# Volume per atom and density across crystals with the cubic Laves structure that contain silicon

This table holds calculated values of the volume per atom and density for 12 crystals with the cubic Laves structure that contain silicon. The calculations were done in VASP at the PBE level.

```
crystal  volume per atom (Å³)  density (g/cm³)
W2Si                     17.0             12.9
Hf2Si                    20.9             10.2
WSi2                     13.3             10.0
TaSi2                    14.0              9.4
TlSi2                    20.4              7.1
Si2Sn                    19.0              5.1
Si2I                     21.4              4.7
Si2Ge                    16.4              4.3
Si2Se                    17.5              4.3
Ti2Si                    16.1              4.3
Si2Br                    19.3              3.9
Sc2Si                    20.6              3.2
```

Knowing the density of a crystal here tells us little about its volume per atom. To obtain the density in g/cm³, take the mean atomic mass in u, divide it by the volume per atom in Å³, and multiply by 1.6605. The volume per atom ranges from 13.3 Å³ for WSi2 up to 21.4 Å³ for Si2I. Hf2Si and WSi2 have nearly the same density (10.2 g/cm³ and 10.0 g/cm³), yet their values of volume per atom differ clearly: 20.9 Å³ against 13.3 Å³.